The table lists ionisation energy and mean nearest-neighbour distance for 10 films that contain sulfur, calculated with PBEsol in VASP.

```
crystal         crystal structure                    film  ionisation energy (eV)  mean nearest-neighbour distance (Å)
SrCaS2(110)                     –  8 Å, Ca at the surface                     4.7                               2.7737
Na2S(001)                    Pnma                  12.5 Å                     3.9                               2.7143
NaYS2(11-20)                 R-3m                   9.8 Å                     4.7                               2.6794
MgS(001)                rock salt                   7.8 Å                     5.6                               2.5417
MgZnSeS(11-20)                R3m                  10.0 Å                     5.9                               2.3697
TiAg4S4(100)                I-42m                   5.9 Å                     5.9                               2.3428
CdZnS2(11-20)                 R3m                   7.9 Å                     6.0                               2.3296
Zn5TeS4(100)                I-4m2                   3.9 Å                     5.0                               2.2673
NiS(101)                 P4_2/mmc                   8.5 Å                     5.3                               2.1197
Na2SO4(010)                  Fddd                   4.9 Å                     6.4                               1.7297
```

- Sorting by mean nearest-neighbour distance roughly reverses the order by ionisation energy, with lower ionisation energies mostly among crystals of larger mean nearest-neighbour distance.
- Not every pair fits. Although the mean nearest-neighbour distance of MgZnSeS(11-20) is larger than that of Zn5TeS4(100) (2.3697 Å, 2.2673 Å), its ionisation energy, 5.9 eV, is higher than the 5.0 eV of Zn5TeS4(100).
- A further exception is TiAg4S4(100) compared with NiS(101). The mean nearest-neighbour distance of TiAg4S4(100) (2.3428 Å) is larger than that of NiS(101) (2.1197 Å), but its ionisation energy (5.9 eV) is higher than that of NiS(101) (5.3 eV).
- No crystal in the table exceeds Na2SO4(010) in ionisation energy (6.4 eV), and none falls below Na2S(001) (3.9 eV).